Table of mean nearest-neighbour distance and minimum direct gap for sheets that contain bromine

For each of 12 sheets that contain bromine, the table gives mean nearest-neighbour distance and minimum direct gap. Values are results of PBE calculations carried out with Quantum ESPRESSO 7.5.

```
crystal       mean nearest-neighbour distance (Å)  minimum direct gap (eV)
BiBr3                                        2.91                      3.1
KBr                                          3.29                      4.4
CdBr2                                        2.82                      3.2
TaNbIn2P4Br4                                 2.54                      0.4
As2I3Br2Cl                                   2.68                      2.4
InBr                                         3.03                      2.4
Zr2BrN2Cl                                    2.38                      2.1
HgBr2                                        2.68                      2.1
LiCuBr2                                      2.51                      2.3
SnIBr                                        3.10                      2.6
PbBr2                                        3.08                      3.2
CaBr2                                        2.92                      5.3
```

The mean nearest-neighbour distance ranges from 2.38 Å for Zr2BrN2Cl to 3.29 Å for KBr. There is a tendency for the mean nearest-neighbour distance to be larger in crystals whose minimum direct gap is larger, with some exceptions.

A counterexample is CdBr2 against InBr: its minimum direct gap is larger (3.2 eV against 2.4 eV), but its mean nearest-neighbour distance of 2.82 Å is smaller than the 3.03 Å of InBr. One more exception is given by CaBr2 and SnIBr. Although the minimum direct gap of CaBr2 is larger (5.3 eV compared with 2.6 eV), the mean nearest-neighbour distance of CaBr2 is smaller (2.92 Å compared with 3.10 Å).